# Calculated values of elastic constant C12 and formation energy for crystals of space group I4/mmm

The table below lists the elastic constant C12 and formation energy of 12 crystals of space group I4/mmm, as they were calculated with PET-OMat-S in UPET.

| crystal | C12 (GPa) | formation energy (eV/atom) |
|---|---|---|
| Nb4CrN5 | 284.1 | -0.86 |
| NiW2 | 248.2 | 0.27 |
| NiAgRh2 | 164.7 | 0.27 |
| TaAl2Co | 148.4 | -0.09 |
| Ta2Nb2C3 | 129.8 | -0.61 |
| Co2NiMo2 | 126.9 | 0.13 |
| CuAg3 | 96.3 | 0.07 |
| CoNi2Sn6 | 71.4 | -0.14 |
| YAl8Co4 | 66.8 | -0.52 |
| Fe2CoPt5 | 62.6 | -0.20 |
| Al5Cd2 | 58.0 | 0.10 |
| TiCr2Ga5 | 19.9 | -0.10 |

Among the crystals of the table, Nb4CrN5 had the highest elastic constant C12, at 284.1 GPa, and TiCr2Ga5 the lowest, at 19.9 GPa. The values of the formation energy were scattered without a clear pattern when set against the elastic constant C12.